# Crystals of two elements: calculated density and mean nearest-neighbour distance

This table collects MACE-MPA-0 results for the density and mean nearest-neighbour distance of 20 crystals of two elements. I performed the calculations with MACE. The mean atomic mass is taken from the formula of each crystal and does not come from the computations.

| crystal | density (g/cm³) | mean nearest-neighbour distance (Å) | mean atomic mass (u) |
|---|---|---|---|
| Au4Pd (C2/m) | 17.023 | 2.87 | 179 |
| AlPt3 (Cu3Au type) | 16.838 | 2.77 | 153 |
| CoPt (CsCl type) | 15.383 | 2.61 | 127 |
| NbW (P4/mmm) | 13.405 | 2.80 | 138 |
| Co3Pt (Cu3Au type) | 12.588 | 2.59 | 93 |
| WP (NiAs type) | 12.543 | 2.45 | 107 |
| Ag2O (CdI2 type) | 8.844 | 2.34 | 77 |
| FeCo7 (P4/mmm) | 8.783 | 2.48 | 59 |
| PrZn5 (P6/mmm) | 7.243 | 2.71 | 78 |
| AgAs2 (I4/mcm) | 7.216 | 2.52 | 86 |
| Fe2Si (P-3m1) | 7.057 | 2.39 | 47 |
| La3Sn (Cu3Au type) | 6.926 | 3.57 | 134 |
| InGe (I-4m2) | 6.669 | 2.88 | 94 |
| YGa2 (P6/mmm) | 5.974 | 2.69 | 76 |
| MoP2 (C2/m) | 5.902 | 2.41 | 53 |
| Sn3Sb2 (Pn-3m) | 5.372 | 3.11 | 120 |
| SnO2 (I-42d) | 3.637 | 1.97 | 50 |
| MgSe (zinc blende) | 3.166 | 2.60 | 52 |
| Si3N4 (P31c) | 3.127 | 1.74 | 20 |
| ScCl3 (ReO3 type) | 1.993 | 2.51 | 38 |

I find the highest density for Au4Pd and the lowest for ScCl3, at 17.023 g/cm³ and 1.993 g/cm³ respectively. Crystals with a higher mean atomic mass tend to have a higher density as well. Compare Sn3Sb2 and FeCo7. The mean atomic mass of Sn3Sb2 is higher (120 u against 59 u), but its density is lower (5.372 g/cm³ against 8.783 g/cm³), contrary to the tendency. The lower density of Sn3Sb2 compared with FeCo7 comes from its larger volume per atom, 37.069 Å³ against 11.069 Å³. Density equals the mean atomic mass over the volume per atom, so the extra room outweighs the heavier atoms of Sn3Sb2. La3Sn is a further exception: its mean atomic mass is higher than that of Co3Pt (134 u against 93 u), yet its density is lower than that of Co3Pt (6.926 g/cm³ against 12.588 g/cm³). Density is the mean atomic mass divided by the volume per atom. Thus La3Sn, with a volume per atom of 32.095 Å³ against 12.264 Å³ for Co3Pt, ends up less dense although its atoms are heavier. Among the crystals, 3 contain platinum. Their mean density is 14.936 g/cm³, compared with 7.346 g/cm³ for the others.